Volume per atom, maximum zone-centre phonon frequency without LO shift, density and formation energy across crystals of space group Pmma

For 9 crystals of space group Pmma the table gives volume per atom, maximum zone-centre phonon frequency without LO shift, density and formation energy, each value calculated at the r2SCAN level with VASP.

| crystal | volume per atom (Å³) | max. phonon at Γ, no LO shift (cm⁻¹) | density (g/cm³) | formation energy (eV/atom) |
|---|---|---|---|---|
| IrMo | 14.79 | 222 | 16.2 | -0.348 |
| NbPt | 16.22 | 208 | 14.7 | -0.698 |
| SiGe | 21.41 | 487 | 3.9 | 0.011 |
| SiSn | 27.05 | 405 | 4.5 | 0.165 |
| CoMo | 12.67 | 259 | 10.2 | 0.171 |
| NiMo | 12.91 | 254 | 9.9 | 0.020 |
| TiIr | 15.07 | 268 | 13.2 | -0.936 |
| VPt | 14.05 | 258 | 14.5 | -0.605 |
| RuMo | 14.62 | 206 | 11.2 | 0.076 |

On the whole, the higher the maximum zone-centre phonon frequency without LO shift, the lower the density, as a rule rather than without fail. An exception is TiIr: its maximum zone-centre phonon frequency without LO shift is higher than that of NiMo (268 cm⁻¹ against 254 cm⁻¹), yet its density is higher (13.2 g/cm³ against 9.9 g/cm³). IrMo comes out with the highest density in the table, 16.2 g/cm³, while SiGe has the lowest, 3.9 g/cm³.